Calculated shear modulus, band gap and elastic constant C12 for crystals that contain oxygen

The table below lists the shear modulus, band gap and elastic constant C12 of 11 crystals that contain oxygen, which I calculated with LDA in SIESTA.

| crystal | structure | shear modulus (GPa) | band gap (eV) | C12 (GPa) |
|---|---|---|---|---|
| Ca4SbPO | I4mm | 41.5 | 1.005 | 32.0 |
| MgO | rock salt | 137.2 | 4.815 | 82.4 |
| Ba2GaSbO6 | P4/mmm | 108.9 | 0.000 | 91.0 |
| InAuO2 | R-3m | 32.2 | 0.000 | 91.2 |
| Mg3NiO4 | Pm-3m | 131.5 | 0.000 | 99.8 |
| BaWO3 | cubic perovskite | 112.8 | 0.000 | 121.5 |
| LiTaO2 | P6_3/mmc | 125.7 | 1.932 | 125.0 |
| InSb2BrO4 | P4/mmm | 46.8 | 0.673 | 125.7 |
| MgGa4CdO8 | F-43m | 66.6 | 2.400 | 158.4 |
| CuO | rock salt | 60.4 | 0.000 | 189.4 |
| RuO2 | Pa-3 | 172.0 | 0.000 | 242.9 |

Of all entries, RuO2 comes out with the highest elastic constant C12 (242.9 GPa). The lowest elastic constant C12 is that of Ca4SbPO, at 32.0 GPa. There is no clear tendency linking band gap and elastic constant C12 among these entries. I split the table: the 3 crystals that contain antimony average 82.9 GPa in elastic constant C12, the remaining ones 138.8 GPa. Band gaps from LDA are usually smaller than measured ones.